# Crystals of space group P-4m2: Young's modulus, bulk modulus and Poisson's ratio

The entries in the table are the Young's modulus, bulk modulus and Poisson's ratio of 8 crystals of space group P-4m2, computed with PET-OMat-S+D3(BJ) in UPET.

```
crystal     Young's modulus (GPa)  bulk modulus (GPa)  Poisson's ratio
YGaN2                        92.6                 131            0.382
AlGaIn2P4                    94.7                  74            0.288
Ga3InAs4                     83.9                  63            0.280
AlGaIn2As4                   77.0                  62            0.291
Ga4Sb2AsP                    88.0                  60            0.254
AlGaIn2Sb4                   55.1                  45            0.296
CsRbMgSe2                    25.8                  25            0.331
MgCl2                        22.1                  17            0.288
```

The highest bulk modulus in the table belongs to YGaN2 (131 GPa), the lowest to MgCl2 (17 GPa). Crystals with a higher bulk modulus tend to have a higher Young's modulus as well, although the trend is not without exceptions. YGaN2 and AlGaIn2P4 show that the rule can fail. The bulk modulus is higher for YGaN2 (131 GPa) than for AlGaIn2P4 (74 GPa), whereas the Young's modulus is lower for YGaN2 (92.6 GPa) than for AlGaIn2P4 (94.7 GPa). Only one element differs between the members of the series AlGaIn2P4 74 GPa, AlGaIn2As4 62 GPa, AlGaIn2Sb4 45 GPa, moving down a group, and the bulk modulus decreases throughout.